The table that follows gathers 13 crystals of space group P4/mmm together with their density of states near the Fermi level and density. The values are not measured but calculated, with PBE as implemented in CP2K.

<table>
<tr><th>crystal</th><th>DOS within 0.2 eV of the Fermi level (states/eV per atom)</th><th>density (g/cm³)</th></tr>
<tr><td>PtMo</td><td>0.90</td><td>15.6</td></tr>
<tr><td>AgIr3</td><td>0.78</td><td>18.7</td></tr>
<tr><td>In2SbP</td><td>0.62</td><td>6.2</td></tr>
<tr><td>TaVC2</td><td>0.51</td><td>10.4</td></tr>
<tr><td>Ta2SiC</td><td>0.45</td><td>11.9</td></tr>
<tr><td>GaCu</td><td>0.33</td><td>7.8</td></tr>
<tr><td>LaIn5Ir</td><td>0.33</td><td>8.6</td></tr>
<tr><td>KWN2F</td><td>0.32</td><td>6.7</td></tr>
<tr><td>Zr2CN</td><td>0.25</td><td>6.9</td></tr>
<tr><td>TiNbPb2O6</td><td>0.24</td><td>8.2</td></tr>
<tr><td>MoSiGe</td><td>0.17</td><td>7.4</td></tr>
<tr><td>ZrSiCN</td><td>0.16</td><td>5.4</td></tr>
<tr><td>Sr2NbBiO6</td><td>0.12</td><td>6.0</td></tr>
</table>

The density ranges from 5.4 g/cm³ for ZrSiCN to 18.7 g/cm³ for AgIr3. There is a tendency, though not a strict one, for the density to increase with the density of states near the Fermi level.

Consider In2SbP and TiNbPb2O6. The density of states near the Fermi level is 0.62 states/eV per atom for In2SbP and 0.24 states/eV per atom for TiNbPb2O6, so In2SbP has the higher density of states near the Fermi level. Its density, however, is lower: 6.2 g/cm³, as against 8.2 g/cm³. The 3 crystals that contain nitrogen have a mean density of 6.3 g/cm³, the others one of 10.1 g/cm³. As is typical of PBE, the calculated volumes are usually a little too large, and the densities correspondingly a little too low.